## Volume per atom and minimum direct gap across crystals that contain indium

The table below lists the volume per atom and minimum direct gap of 10 crystals that contain indium, calculated with PBEsol in ABINIT.

```
crystal,structure,volume per atom (Å³),minimum direct gap (eV)
CsInMo2O8,P-3m1,20.1,4.166
ScInSi2O7,C2,11.7,3.607
In2MoO6,P-31m,11.8,2.089
InBiS3,R3c,24.5,1.416
AlIn3P4,P-4m2,24.1,1.061
ScInN2,P4/mmm,11.9,0.880
InCuO2,R-3m,13.6,0.698
Al2InSb3,P3m1,30.9,0.654
InAlSb2,P3m1,31.8,0.395
AlIn2Sb3,I-4m2,32.7,0.174
```

The largest minimum direct gap in the set belongs to CsInMo2O8 (4.166 eV), and the smallest belongs to AlIn2Sb3 (0.174 eV). Crystals with a larger volume per atom tend to have a smaller minimum direct gap, though the trend is not strict.

Not every pair follows it, however. For InBiS3 the volume per atom is 24.5 Å³ and for InCuO2 it is 13.6 Å³, so InBiS3 has the larger volume per atom, but its minimum direct gap of 1.416 eV is larger than the 0.698 eV found for InCuO2. A mean minimum direct gap of 2.640 eV is found for the 4 crystals that contain oxygen, compared with 0.763 eV for all other entries. Although ScInSi2O7 and ScInN2 are almost equal in volume per atom (11.7 Å³ and 11.9 Å³), they differ markedly in minimum direct gap (3.607 eV and 0.880 eV).